# Calculated change in volume per atom and distance to the site's neighbours of antimony-doped crystals that contain carbon

For 14 antimony-doped crystals that contain carbon, the change in volume per atom and distance to the site's neighbours were calculated with PET-OMat-S, using UPET 0.3.1. The results are given in the table below.

```
crystal     crystal structure                      defect  change in volume (%)  mean distance to neighbours (Å)
SnGeSiC                  P3m1  Sb-doped, cell of 36 atoms                 0.477                            2.274
Si3Ge2SnC2               P3m1  Sb-doped, cell of 32 atoms                 0.533                            2.216
TaSi2C3                  P3m1  Sb-doped, cell of 24 atoms                 1.008                            2.184
Sc4C3                   I-43d  Sb-doped, cell of 28 atoms                 1.153                            2.210
Si6Ge5C                  P3m1  Sb-doped, cell of 36 atoms                 1.578                            2.569
Si5SnC6                  P3m1  Sb-doped, cell of 48 atoms                 1.770                            2.100
TaSiC2                   P3m1  Sb-doped, cell of 36 atoms                 2.067                            2.144
Mo2Si3C5                  R3m  Sb-doped, cell of 40 atoms                 2.205                            2.082
GeCS4                     I-4  Sb-doped, cell of 30 atoms                 2.310                            2.498
TiTaCN                    R3m  Sb-doped, cell of 28 atoms                 2.380                            2.304
Si7Ge2SnC6                 Pm  Sb-doped, cell of 32 atoms                 2.395                            2.275
HfSiC2                   P3m1  Sb-doped, cell of 32 atoms                 2.582                            2.170
Si5GeSnC5                P3m1  Sb-doped, cell of 36 atoms                 2.678                            2.180
SiC                        Cm  Sb-doped, cell of 24 atoms                 3.601                            2.100
```

The change in volume per atom does not follow the distance to the site's neighbours in any clear way across this set. The 6 crystals that contain germanium have a mean distance to the site's neighbours of 2.335 Å. For the others, the mean is 2.162 Å. Although Sb-doped Mo2Si3C5 and Sb-doped SiC share almost the same distance to the site's neighbours (2.082 Å against 2.100 Å), the change in volume per atom of Sb-doped Mo2Si3C5 is 2.205 % and that of Sb-doped SiC is 3.601 %.